### Computed band gap, volume per atom and formation energy for crystals of space group P1

The table below lists the band gap, volume per atom and formation energy of 14 crystals of space group P1. I calculated all values with LDA in VASP 6.6.1.

| crystal | band gap (eV) | volume per atom (Å³) | formation energy (eV/atom) |
|---|---|---|---|
| Al2In10Sb10AsP | 0.0 | 31.518 | -0.10 |
| Bi4Sb4Te10SeS | 0.2 | 30.924 | -0.17 |
| Ba4Se3S5 | 0.9 | 28.700 | -1.53 |
| Mg3Zn5Te2Se6 | 1.2 | 24.463 | -0.77 |
| Sc2CdS4 | 2.1 | 24.394 | -1.38 |
| Ga4B2Sb3P3 | 0.0 | 19.709 | -0.03 |
| TaGaO4 | 4.0 | 13.881 | -2.64 |
| Cs2Zn2B2AsP3O16 | 4.4 | 13.878 | -2.42 |
| HfSi2GeN4O2 | 3.5 | 13.680 | -1.75 |
| ZrSi2GeN4O2 | 3.3 | 13.402 | -1.70 |
| ZrHfW2O10 | 2.1 | 11.869 | -3.01 |
| Li4SiGe3O10 | 3.8 | 11.832 | -2.36 |
| Mg4SiGe3N8 | 3.3 | 11.228 | -1.06 |
| Mg4Si3GeN8 | 3.9 | 10.696 | -1.37 |

The formation energy is nearly the same for Sc2CdS4 and Mg4Si3GeN8 (-1.38 eV/atom and -1.37 eV/atom), yet their band gaps differ clearly: 2.1 eV and 3.9 eV. The formation energy and the band gap tend to move in opposite directions: where the formation energy is higher, the band gap is mostly smaller.

Not every pair follows this. For Mg4Si3GeN8 the formation energy is -1.37 eV/atom and for ZrHfW2O10 it is -3.01 eV/atom, so Mg4Si3GeN8 has the higher formation energy, yet the band gap of Mg4Si3GeN8, 3.9 eV, is larger than that of ZrHfW2O10, 2.1 eV. Likewise, Mg4SiGe3N8 has a higher formation energy than Ba4Se3S5 (-1.06 eV/atom against -1.53 eV/atom), but I find its band gap to be larger: 3.3 eV against 0.9 eV. The mean band gap is 0.1 eV among the 3 crystals that contain antimony and 3.0 eV among the others. With LDA, volumes usually come out slightly smaller than measured, which makes the densities slightly too high.